**Calculated longitudinal speed of sound, bulk modulus, mean nearest-neighbour distance and Debye temperature for crystals that contain vanadium**

Here you will find calculated values of the longitudinal speed of sound, bulk modulus, mean nearest-neighbour distance and Debye temperature for 9 crystals that contain vanadium. The calculations were done with PET-OMAD-S in UPET.

| crystal | structure | longitudinal speed of sound (km/s) | bulk modulus (GPa) | mean nearest-neighbour distance (Å) | elastic Debye temperature (K) |
|---|---|---|---|---|---|
| TaV | CsCl type | 4.02 | 170 | 2.709 | 192 |
| TaVRe | Imma | 4.75 | 238 | 2.661 | 303 |
| Ti2TaVMo2 | Imm2 | 5.15 | 171 | 2.687 | 318 |
| V3Pt | Pm-3n | 5.73 | 221 | 2.446 | 426 |
| Ti2NbVSi4 | Pmmm | 6.50 | 151 | 2.534 | 432 |
| Ta2Nb2V3N7 | C2/m | 6.46 | 266 | 2.065 | 512 |
| Ta4NbVN6 | P-6 | 6.54 | 288 | 2.063 | 561 |
| ZrTaVSi6 | P2 | 6.92 | 156 | 2.534 | 565 |
| ZrVC2 | P4/mmm | 8.53 | 253 | 2.196 | 744 |

The highest bulk modulus in the table belongs to Ta4NbVN6, at 288 GPa. The lowest belongs to Ti2NbVSi4, at 151 GPa. As a general tendency, the bulk modulus is lower where the mean nearest-neighbour distance is larger. Compare Ti2TaVMo2 with Ti2NbVSi4. Although Ti2TaVMo2 has the larger mean nearest-neighbour distance (2.687 Å, against 2.534 Å for Ti2NbVSi4), its bulk modulus of 171 GPa is higher than the 151 GPa of Ti2NbVSi4.